### Comparing crystals of space group I4/mmm by mean nearest-neighbour distance and density of states near the Fermi level

The table below lists the mean nearest-neighbour distance and density of states near the Fermi level of 17 crystals of space group I4/mmm, all calculated with rev-vdW-DF2 in VASP.

| crystal | mean nearest-neighbour distance (Å) | DOS within 0.2 eV of the Fermi level (states/eV per atom) |
|---|---|---|
| Ti3CN2 | 2.12 | 0.36 |
| CuF | 2.17 | 0.61 |
| HfTa3C4 | 2.25 | 0.29 |
| P | 2.38 | 0.61 |
| AgF | 2.39 | 0.31 |
| AuF | 2.41 | 1.06 |
| LaNi2As2 | 2.54 | 0.46 |
| Pt2Ge | 2.56 | 0.28 |
| WSi2 | 2.61 | 0.09 |
| TaNiGe2 | 2.67 | 0.86 |
| HfSi2 | 2.68 | 0.69 |
| LiMg2P2 | 2.69 | 0.40 |
| Cu2AgAu | 2.69 | 0.29 |
| TiGe3 | 2.73 | 0.62 |
| TaAl2Ni | 2.74 | 0.86 |
| Br | 2.86 | 0.45 |
| PdPb2 | 2.97 | 0.60 |

- In this table the density of states near the Fermi level and the mean nearest-neighbour distance do not seem to be related in any clear way.
- The highest density of states near the Fermi level in the table belongs to AuF (1.06 states/eV per atom), the lowest density of states near the Fermi level to WSi2 (0.09 states/eV per atom).
- Averaged over the 3 crystals that contain nickel, the density of states near the Fermi level is 0.73 states/eV per atom. For the rest it is 0.48 states/eV per atom.